The table lists minimum direct gap, volume per atom and effective electron mass for 10 crystals that contain rubidium. We compute all values with PBEsol in VASP.

\begin{tabular}{lrrr}
\hline
crystal & minimum direct gap (eV) & volume per atom (Å³) & electron mass (mₑ) \\
\hline
Cs2Rb2Br2O (I4/mmm) & 0.344 & 39.8 & 0.39 \\
CsRbSnI3Br3 (C2) & 0.621 & 38.8 & 0.36 \\
RbPbBr3 (Pnma) & 2.789 & 34.7 & 0.57 \\
Cs3Rb5O4 (Cm) & 0.522 & 32.4 & 0.34 \\
Rb2PdCl6 (Fm-3m) & 1.176 & 26.5 & 0.68 \\
Rb2PtC2 (P-3m1) & 1.048 & 25.7 & 0.27 \\
RbSeCF3 (P2\_1/c) & 3.745 & 21.4 & 0.47 \\
Rb2SiF6 (Fm-3m) & 7.274 & 16.5 & 0.53 \\
RbTiCuN2 (P-4m2) & 1.212 & 16.4 & 0.43 \\
RbLiTa2O6 (R32) & 2.300 & 12.4 & 0.46 \\
\hline
\end{tabular}

- Rb2PdCl6 has the largest effective electron mass in the table, at 0.68 mₑ, and Rb2PtC2 the smallest, at 0.27 mₑ.
- The effective electron mass and the minimum direct gap tend to rise together here: a larger effective electron mass usually comes with a larger minimum direct gap.
- Not every pair follows the pattern. For Cs2Rb2Br2O and Rb2PtC2, the effective electron masses are 0.39 mₑ and 0.27 mₑ, so Cs2Rb2Br2O has the larger effective electron mass, yet the minimum direct gaps are 0.344 eV and 1.048 eV, and the minimum direct gap of Cs2Rb2Br2O is the smaller one.
- Likewise, the comparison of Rb2PdCl6 with RbSeCF3 runs against the tendency. Rb2PdCl6 has the larger effective electron mass, 0.68 mₑ compared with 0.47 mₑ, but its minimum direct gap of 1.176 eV is smaller than the 3.745 eV we compute for RbSeCF3.
- For the 3 entries that contain caesium, the mean effective electron mass comes to 0.36 mₑ. The other entries give 0.49 mₑ.